## Overview of bulk modulus, maximum zone-centre phonon frequency without LO shift and elastic constant C11 in crystals that contain indium

The following 13 crystals that contain indium were calculated with MACE-MPA-0 in MACE. The table gives their bulk modulus, maximum zone-centre phonon frequency without LO shift and elastic constant C11.

```
crystal,bulk modulus (GPa),"max. phonon at Γ, no LO shift (cm⁻¹)",C11 (GPa)
Sc2AlInN4 (P-4m2),137.63,657.9,246
Li3InB (Pm-3m),28.66,646.5,83
ScGa2InO6 (P-3m1),166.18,635.6,257
ScInO3 (R-3c),136.86,605.1,242
Y4InN5 (R-3m),154.80,535.7,299
AlInCu2S4 (P-3m1),62.66,461.8,77
Y6ZnInC2 (P4/mmm),73.88,442.4,142
In4BiSbP2 (R3m),45.15,277.7,69
Ga2InSbAs2 (I-4m2),51.21,224.3,89
GaIn2SbAs2 (I-4m2),48.62,215.5,80
In4CuPd (I422),67.36,177.0,102
AlInBi2 (R-3m),42.23,173.9,59
In7Au4Sn (P-43m),54.33,131.3,79
```

Ranked by bulk modulus, the crystals largely follow the same ranking in elastic constant C11, but the match is not exact. One exception is AlInCu2S4 compared with Li3InB. Its bulk modulus of 62.66 GPa exceeds the 28.66 GPa of Li3InB, while its elastic constant C11 of 77 GPa is lower than the 83 GPa of Li3InB. The 3 crystals that contain scandium have a mean bulk modulus of 146.89 GPa, against 62.89 GPa for the others.